Calculations with LDA in SIESTA gave the mean nearest-neighbour distance and surface energy shown below for 9 films with (0001) faces.

| crystal | crystal structure | film | mean nearest-neighbour distance (Å) | surface energy (J/m²) |
|---|---|---|---|---|
| Si3N4(0001) | P6_3/m | 7.3 Å | 1.6750 | 3.3 |
| Rh2O3(0001) | R-3c | 7.0 Å | 1.9504 | 1.9 |
| Cu(0001) | hcp | 4.2 Å | 2.4588 | 2.2 |
| Ni3Sn(0001) | P6_3/mmc | 6.3 Å | 2.4964 | 2.1 |
| Rh(0001) | hcp | 10.8 Å | 2.6240 | 2.6 |
| Sb(0001) | R-3m | 7.4 Å | 2.9184 | 0.4 |
| Cd(0001) | hcp | 10.6 Å | 2.9545 | 0.6 |
| Na3Bi(0001) | P6_3/mmc | 19.3 Å | 3.0897 | 0.3 |
| Mg(0001) | hcp | 15.4 Å | 3.1296 | 0.7 |

The surface energy and the mean nearest-neighbour distance tend to move in opposite directions. Where the surface energy is higher, the mean nearest-neighbour distance is mostly smaller. One exception is Rh(0001) against Rh2O3(0001): Rh(0001) has the higher surface energy (2.6 J/m² against 1.9 J/m²), yet its mean nearest-neighbour distance is larger (2.6240 Å against 1.9504 Å). The mean nearest-neighbour distance ranges from 1.6750 Å for Si3N4(0001) to 3.1296 Å for Mg(0001).